This section reports calculated values of the ionisation energy, surface energy, band gap and electron affinity for 16 films with (001) faces. All calculations were carried out in Quantum ESPRESSO at the PBE level.

```
crystal       crystal structure    film  ionisation energy (eV)  surface energy (J/m²)  band gap (eV)  electron affinity (eV)
TiO2(001)              P4_2/mnm   4.4 Å                     5.4                    1.9          1.376                   4.059
GeTe(001)                  Pnma   6.4 Å                     4.8                    0.3          0.630                   4.155
HfTiO4(001)              P2_1/c   5.2 Å                     6.7                    1.0          2.961                   3.730
TlCl(001)             rock salt  13.1 Å                     5.6                    0.1          3.042                   2.512
K2SnTe3(001)               Cmce  13.3 Å                     5.2                    0.1          1.195                   4.050
HfSnO4(001)              P2_1/c   8.1 Å                     6.5                    1.3          2.191                   4.354
SnSe(001)             rock salt   9.0 Å                     4.2                    0.2          0.353                   3.853
NaF(001)              rock salt   9.4 Å                     6.8                    0.3          5.593                   1.203
AlGaO3(001)                C2/m  11.2 Å                     7.0                    2.0          1.357                   5.602
CdAs(001)                  Pbca   8.2 Å                     4.5                    0.3          0.665                   3.869
BiAsO4(001)              I4_1/a   5.9 Å                     7.3                    0.4          2.555                   4.710
YSc4N5(001)                I4/m   6.9 Å                     3.4                    1.1          0.260                   3.131
BiVO4(001)               I4_1/a  11.8 Å                     7.3                    0.3          2.298                   4.999
PbF2(001)                  Pnma   3.9 Å                     6.8                    0.2          4.370                   2.412
CaZnF4(001)              I4_1/a  11.2 Å                     8.3                    0.4          4.960                   3.381
MgSiO3(001)                C2/m  11.1 Å                     6.1                    1.4          2.610                   3.471
```

Among the entries, CaZnF4(001) has the highest ionisation energy, at 8.3 eV, and YSc4N5(001) has the lowest ionisation energy, at 3.4 eV. Crystals with a higher ionisation energy tend to have a larger band gap as well, although the relation is not strict. Against this tendency, AlGaO3(001) has a higher ionisation energy than TlCl(001) (7.0 eV and 5.6 eV) but a smaller band gap (1.357 eV and 3.042 eV). For the rest of the table the mean ionisation energy is 5.7 eV, whereas for the 3 crystals that contain fluorine it is 7.3 eV.